# Computed elastic constant C11, elastic constant C33 and band gap for crystals that contain aluminium

The table lists the elastic constant C11, elastic constant C33 and band gap of 6 crystals that contain aluminium, all calculated with LDA in the unnamed plane-wave code.

\begin{tabular}{lrrrr}
\hline
crystal & structure & C11 (GPa) & C33 (GPa) & band gap (eV) \\
\hline
LaScAl2O6 & P4/mmm & 393.44 & 404.9 & 2.0 \\
Al3Cd & P-6m2 & 109.10 & 107.3 & 0.0 \\
LaAl2BiO6 & P4/mmm & 373.39 & 377.4 & 3.1 \\
Sc2AlCo & P4/mmm & 152.15 & 110.7 & 0.0 \\
Al3Co & P4/mmm & 247.51 & 168.3 & 0.0 \\
AlInO3 & R3c & 400.80 & 265.2 & 2.6 \\
\hline
\end{tabular}

- Averaged over the 3 crystals that contain oxygen, the band gap comes to 2.6 eV. For the others the mean is 0.0 eV.
- The band gap and the elastic constant C33 tend to rise together: crystals with a larger band gap mostly show a higher elastic constant C33.
- Compare LaAl2BiO6 and LaScAl2O6. Although the band gap of LaAl2BiO6 is larger (3.1 eV against 2.0 eV), its elastic constant C33 (377.4 GPa) is lower than the 404.9 GPa of LaScAl2O6.